## Crystals that contain antimony: minimum optical phonon frequency, estimated Vickers hardness, longitudinal speed of sound and formation energy

VASP 6.6.1 calculations with r2SCAN give the minimum optical phonon frequency, estimated Vickers hardness, longitudinal speed of sound and formation energy of the 6 crystals that contain antimony listed here.

```
crystal    structure  min. optical phonon at Γ (cm⁻¹)  estimated Vickers hardness (GPa)  longitudinal speed of sound (km/s)  formation energy (eV/atom)
AlIn2Sb3        P3m1                            36.16                               3.8                               3.974                     -0.2332
Ga2InSbP2       P3m1                            42.39                               5.8                               4.859                     -0.2378
Al2InSb3        Imm2                            52.42                               4.4                               4.367                     -0.2506
Ga3Sb2As        Imm2                            64.49                               5.7                               4.479                     -0.2869
In3SbAsP          Cm                            47.20                               4.2                               4.159                     -0.3121
Ga4SbAs3       P-43m                            75.51                               6.5                               4.823                     -0.3707
```

Among these crystals, Ga4SbAs3 shows the highest minimum optical phonon frequency and AlIn2Sb3 the lowest, with 75.51 cm⁻¹ and 36.16 cm⁻¹. A higher minimum optical phonon frequency tends to go with a lower formation energy. Compared with In3SbAsP, Al2InSb3 has a higher minimum optical phonon frequency, 52.42 cm⁻¹ against 47.20 cm⁻¹, but a higher formation energy, -0.2506 eV/atom against -0.3121 eV/atom. The mean minimum optical phonon frequency is 62.40 cm⁻¹ for the 3 crystals that contain arsenic and 43.66 cm⁻¹ for all others.